The table below lists the lattice parameter a and density of 7 crystals of space group P6_3mc, calculated with PBEsol+D3(BJ) in GPAW. Unlike the other columns, the mean atomic mass is obtained from the formula rather than from the calculations.

| crystal | a (Å) | density (g/cm³) | mean atomic mass (u) |
|---|---|---|---|
| SiC | 3.066 | 3.3 | 20.05 |
| Al2SeS | 3.599 | 3.1 | 41.25 |
| GeC | 3.217 | 5.9 | 42.32 |
| Ga2SeS | 3.638 | 4.7 | 62.62 |
| SnC | 3.529 | 7.0 | 65.36 |
| GaSe | 3.721 | 5.3 | 74.35 |
| CsSnAs | 4.127 | 5.5 | 108.85 |

For most pairs of crystals, the one with the larger lattice parameter a also has the higher mean atomic mass. The trend does not hold for Al2SeS and GeC. Although the lattice parameter a of Al2SeS is larger, at 3.599 Å compared with 3.217 Å, its mean atomic mass is lower: 41.25 u against 42.32 u. Averaged over the 3 crystals that contain carbon, the lattice parameter a is 3.271 Å. For the remaining crystals the mean is 3.771 Å. Among these crystals, CsSnAs has the largest lattice parameter a, at 4.127 Å, and SiC the smallest, at 3.066 Å.